Here we have calculated the gap between filled and empty levels and maximum atomic spin moment for 7 point defects in crystals that contain germanium, using PBE+D3(BJ) as the method and CP2K 2026.2 as the program, and collected the results in a table. The structures used here were not relaxed with the same method but had been relaxed beforehand with PBE.

| crystal | crystal structure | defect | gap between filled and empty levels (eV) | max. spin moment of an atom (μB) |
|---|---|---|---|---|
| KAgGeF6 | F-43m | In-doped, cell of 36 atoms | 0.0 | 0.243 |
| Si2GeO6 | C2 | 25% Al | 0.0 | 0.274 |
| Si4GeC5 | Cm | C vacancy (site 3 of 5), cell of 29 atoms | 0.0 | 0.361 |
| GeSe | – | As-doped, sheet, cell of 32 atoms | 0.5 | 0.512 |
| Si5GeN8 | Pm | N vacancy (site 1 of 8), cell of 27 atoms | 0.1 | 0.535 |
| Ge3N4 | P6_3/m | C-doped, cell of 28 atoms | 0.8 | 0.878 |
| SiGeO4 | C222_1 | Si vacancy, cell of 23 atoms | 1.2 | 0.971 |

The maximum atomic spin moment and the gap between filled and empty levels generally go up together here: where the maximum atomic spin moment is larger, the gap between filled and empty levels is usually larger too. We should not expect the rule to hold for every pair. For the N vacancy in Si5GeN8 and As-doped GeSe, the maximum atomic spin moment values are 0.535 μB and 0.512 μB, so the N vacancy in Si5GeN8 has the larger one, but the gap between filled and empty levels values are 0.1 eV and 0.5 eV, and the gap between filled and empty levels of the N vacancy in Si5GeN8 is smaller.